### Calculated values of electron affinity, band gap and ionisation energy across sheets that contain tin

This data set lists the electron affinity, band gap and ionisation energy of 12 sheets that contain tin, all calculated with HSE06@PBE in GPAW 26.7.0. The calculations start from crystal structures that had previously been relaxed with r2SCAN+D3(BJ).

```
crystal	form	electron affinity (eV)	band gap (eV)	ionisation energy (eV)
GeSn3Se8	2 layers	5.33	0.97	6.29
SnSe2	parallel, Se over Se	5.06	1.37	6.44
ZrSn3S8	2 layers	5.49	1.77	7.25
Hf2SnS6	2 layers	5.28	1.86	7.13
HfSn2S6	single layer	5.27	1.94	7.21
ZrSn2S6	single layer	5.29	1.94	7.23
GeSnS4	2 layers	4.28	2.25	6.53
ZrHfSn2S8	single layer	4.92	2.25	7.18
SnS2	5 layers	4.95	2.35	7.30
SnO	2 layers	2.91	2.87	5.78
SnO2	single layer	5.24	4.42	9.66
SnH4N2F2	2 layers	2.00	4.81	6.81
```

In general, the electron affinity runs against the band gap: where the band gap is larger, the electron affinity is usually smaller. One departure from this trend is ZrSn2S6: its band gap of 1.94 eV is larger than that of SnSe2 (1.37 eV), yet its electron affinity, 5.29 eV, is larger than the 5.06 eV of SnSe2. In addition, the data set shows SnO2 with a larger band gap than GeSnS4 (4.42 eV and 2.25 eV, respectively), and SnO2 still ends up with a larger electron affinity, 5.24 eV as opposed to 4.28 eV. Among the crystals listed, the largest band gap belongs to SnH4N2F2 (4.81 eV) and the smallest band gap to GeSn3Se8 (0.97 eV).